## Table of distance to the site's neighbours and change in volume per atom: point defects in crystals that contain germanium

I computed the distance to the site's neighbours and change in volume per atom for 11 point defects in crystals that contain germanium with GFN1-xTB, using tblite, and collect the results in the following table.

| crystal | crystal structure | defect | mean distance to neighbours (Å) | change in volume (%) |
|---|---|---|---|---|
| Si2GeSn | P-4m2 | 12.5% Pb, +2.4% biaxial strain in the (001) plane | 2.67 | 0.892 |
| Si5Ge7 | P3m1 | Sb-doped, cell of 36 atoms | 2.66 | 0.889 |
| SiGe5Sn2 | R3m | 12.5% Bi | 2.68 | 0.713 |
| SiGe | P-6m2 | 4.17% Al, +0.8% biaxial strain in the (0001) plane | 2.48 | 0.392 |
| SiGe2 | C2/m | Ga-doped, +0.5% biaxial strain in the (001) plane, cell of 36 atoms | 2.52 | 0.371 |
| Ge5Sn | I-4m2 | Sb-doped, cell of 30 atoms | 2.65 | 0.169 |
| Si7Ge | R-3m | 14.3% As, +0.8% biaxial strain in the (0001) plane | 2.65 | 0.153 |
| SiGe3Sn2 | P3m1 | Sb-doped, cell of 36 atoms | 2.77 | 0.033 |
| Ge5Sn3 | P3m1 | 5.56% In | 2.68 | -0.476 |
| GeSn | Imm2 | 10% In | 2.71 | -1.661 |
| Si3Ge3Sn2 | Cm | 25% As | 2.57 | -2.002 |

The distance to the site's neighbours and the change in volume per atom do not appear to be related in any clear way here.